### Computed band gap on the k-point mesh, volume per atom and net spin moment per atom across crystals of space group P6_3mc that contain oxygen

Set: 10 crystals of space group P6_3mc that contain oxygen. Quantities: band gap on the k-point mesh, volume per atom and net spin moment per atom. Source: PBE+U calculations in VASP. A gap below 0.1 eV counts as zero.

```
crystal     gap on the k-point mesh (eV)  volume per atom (Å³)  net moment per atom (μB)
K6CoO4                              0.98                 19.32                       0.0
Na3CoAg3O4                          0.00                 14.33                       0.0
FeAg6O4                             0.00                 15.25                       0.0
Rb6NiO4                             0.99                 22.47                       0.2
Na3Li3NiO4                          1.75                 11.91                       0.2
ZnCr3CdO8                           0.72                 11.68                       0.5
Sr3Mn2WO9                           0.98                 13.40                       0.5
ScMn3CuO8                           0.15                 10.99                       0.7
Li2Mn3TeO8                          0.23                 11.22                       0.9
Na2Mn3RuO8                          0.00                 11.85                       1.1
```

- ZnCr3CdO8 and Na2Mn3RuO8 have nearly the same volume per atom, 11.68 Å³ and 11.85 Å³. Their net spin moment per atom differs clearly: 0.5 μB against 1.1 μB.
- In most cases, where the volume per atom is larger, the net spin moment per atom is smaller.
- Not all pairs follow the trend. Rb6NiO4 has a larger volume per atom than Na3CoAg3O4 (22.47 Å³ vs. 14.33 Å³). Its net spin moment per atom is larger, though: 0.2 μB vs. 0.0 μB.
- Mean net spin moment per atom: 0.8 μB for the 4 crystals that contain manganese, 0.1 μB for the others.